# The outward shift of the neighbours, gap between filled and empty levels, defect formation energy and maximum shift of a host atom of point defects in crystals that contain cadmium

Each row of the table is one of 10 point defects in crystals that contain cadmium. The columns give the outward shift of the neighbours, gap between filled and empty levels, defect formation energy and maximum shift of a host atom from PBEsol calculations. VASP 6.6.1 was used for all of them.

| crystal | crystal structure | defect | mean outward shift of neighbours (Å) | gap between filled and empty levels (eV) | defect formation energy (eV) | max. shift of a host atom (Å) |
|---|---|---|---|---|---|---|
| CdPb3Te2Se2 | R-3m | Pb-on-Cd antisite, cell of 32 atoms | 0.12 | 0.22 | -0.1 | 0.125 |
| CdPb3Se3S | R3m | Pb-on-S antisite, cell of 32 atoms | 0.09 | 0.00 | 3.0 | 0.137 |
| Mg2ZnCdTe4 | Cm | Cd-on-Zn antisite, cell of 32 atoms | 0.15 | 1.32 | 0.0 | 0.154 |
| ZnCdSnO4 | Imma | Cd-on-Sn antisite, cell of 28 atoms | 0.15 | 0.00 | 4.4 | 0.189 |
| Zn3CdO4 | P3m1 | Cd-on-Zn antisite (site 2 of 3), cell of 32 atoms | 0.17 | 0.04 | 1.1 | 0.201 |
| CdSn3Pb2Te6 | P4/mmm | Cd-on-Te antisite (next to 1 Cd, 1 Pb and 4 Sn), cell of 24 atoms | -0.02 | 0.00 | 1.3 | 0.211 |
| MgZn2CdO4 | P3m1 | Zn-on-Cd antisite, cell of 32 atoms | -0.17 | 0.60 | -1.1 | 0.217 |
| ZnCdTe2 | P3m1 | Zn vacancy, cell of 35 atoms | -0.15 | 0.00 | 2.1 | 0.352 |
| CsYCdSe3 | Cmcm | Se vacancy (4-fold site), cell of 35 atoms | -0.23 | 1.71 | 2.4 | 0.657 |
| Cd5Te2SeS2 | R3m | S vacancy (site 1 of 2), cell of 29 atoms | -0.17 | 0.28 | 2.7 | 0.773 |

The maximum shift of a host atom is largest for the S vacancy in Cd5Te2SeS2 (0.773 Å). It is smallest for the Pb-on-Cd antisite in CdPb3Te2Se2 (0.125 Å). A larger outward shift of the neighbours usually means a smaller maximum shift of a host atom in this table. The link is a tendency, not an exact one. The Cd-on-Zn antisite in Zn3CdO4 and the Pb-on-Cd antisite in CdPb3Te2Se2 do not fit the tendency. The Cd-on-Zn antisite in Zn3CdO4 has a larger outward shift of the neighbours (0.17 Å, against 0.12 Å for the Pb-on-Cd antisite in CdPb3Te2Se2). Its maximum shift of a host atom is larger all the same (0.201 Å, against 0.125 Å). The mean maximum shift of a host atom is 0.158 Å for the 3 crystals that contain lead. It is 0.363 Å for the others.

We treat only neutral defects. The energies assume atoms come from or go to the pure elements.